Data memo: Fermi velocity, density and mean nearest-neighbour distance of crystals of space group P-6m2

The table lists the Fermi velocity, density and mean nearest-neighbour distance of 10 crystals of space group P-6m2, calculated with PW91 in SIESTA 5.4.2. The mean atomic mass is given for reference. It comes from the formula, not from the calculations.

```
crystal,mean Fermi velocity (×10⁵ m/s),density (g/cm³),mean nearest-neighbour distance (Å),mean atomic mass (u)
MgSiN2,2.1,2.465,1.89,20.10
NbMoN2,3.7,8.551,2.19,54.22
ZrRuN2,2.7,8.114,2.24,55.08
Co2PI,2.8,7.030,2.43,68.94
TiAlW,5.0,8.937,2.65,86.23
InCuPd2,5.5,8.796,2.62,97.80
CuPd2Sb,6.6,8.763,2.67,99.54
NbAlW,4.4,9.898,2.70,101.24
Ni2AuSn,4.3,10.634,2.54,108.27
TaAlW,4.8,12.735,2.70,130.59
```

Crystals with a larger mean nearest-neighbour distance mostly have a higher Fermi velocity as well. NbAlW departs from the tendency relative to InCuPd2: a larger mean nearest-neighbour distance (2.70 Å against 2.62 Å) with a lower Fermi velocity (4.4 ×10⁵ m/s against 5.5 ×10⁵ m/s). The mean nearest-neighbour distance of CuPd2Sb, 2.67 Å, is close to that of NbAlW, 2.70 Å. Their Fermi velocities differ clearly: 6.6 ×10⁵ m/s against 4.4 ×10⁵ m/s.